Density, lattice parameter a and formation energy of crystals of space group P3m1 that contain selenium

Below are 17 crystals of space group P3m1 that contain selenium with their density, lattice parameter a and formation energy. The values come from calculations with rev-vdW-DF2, run in VASP 6.6.1. Mean atomic mass is fixed by the formula. It is not an output of the calculations.

| crystal | density (g/cm³) | a (Å) | formation energy (eV/atom) | mean atomic mass (u) |
|---|---|---|---|---|
| MoPbSe4 | 7.30 | 3.524 | -0.0978 | 103.2 |
| HfTeSe | 7.78 | 3.826 | -1.0778 | 128.4 |
| W3MoTe4Se4 | 8.90 | 3.416 | -0.3141 | 122.8 |
| ZrWTeSe3 | 7.40 | 3.550 | -0.7175 | 106.6 |
| Ge2Sn2SeS7 | 4.36 | 3.583 | -0.3610 | 57.2 |
| GaSbTeSe2 | 6.06 | 4.004 | -0.2543 | 95.4 |
| Sc2TeSe | 5.00 | 3.904 | -1.2671 | 74.1 |
| GeSn3Se5S3 | 5.27 | 3.742 | -0.3227 | 76.6 |
| Ti2TeSe3 | 5.47 | 3.530 | -0.9194 | 76.7 |
| Ti3WTe6Se2 | 6.85 | 3.609 | -0.5547 | 104.2 |
| Ti2W2Te5Se3 | 7.59 | 3.528 | -0.4851 | 111.5 |
| Pt3Se5S | 9.32 | 3.755 | -0.3878 | 112.5 |
| VMoTeSe3 | 6.63 | 3.377 | -0.5783 | 85.2 |
| Sb4SeS | 6.01 | 4.112 | -0.1257 | 99.7 |
| TiNbSeS3 | 4.42 | 3.363 | -1.1867 | 52.7 |
| Ge4Se7S | 5.37 | 3.596 | -0.1456 | 72.9 |
| Mo3SnTe7Se | 7.41 | 3.522 | -0.2016 | 114.9 |

The density is highest for Pt3Se5S (9.32 g/cm³) and lowest for Ge2Sn2SeS7 (4.36 g/cm³). Crystals with a higher density mostly have a higher mean atomic mass. Pt3Se5S is an exception. Its density is higher than that of HfTeSe (9.32 g/cm³ against 7.78 g/cm³). But its mean atomic mass is lower: 112.5 u against 128.4 u. The atoms of HfTeSe are heavier than those of Pt3Se5S. They also take more room, with 27.397 Å³ per atom against 20.042 Å³. That makes HfTeSe the less dense of the two. The 3 crystals that contain germanium have a mean density of 5.00 g/cm³. The others have a mean of 6.87 g/cm³. Calculations like these cannot tell whether every crystal here can be made. Some are known only on paper.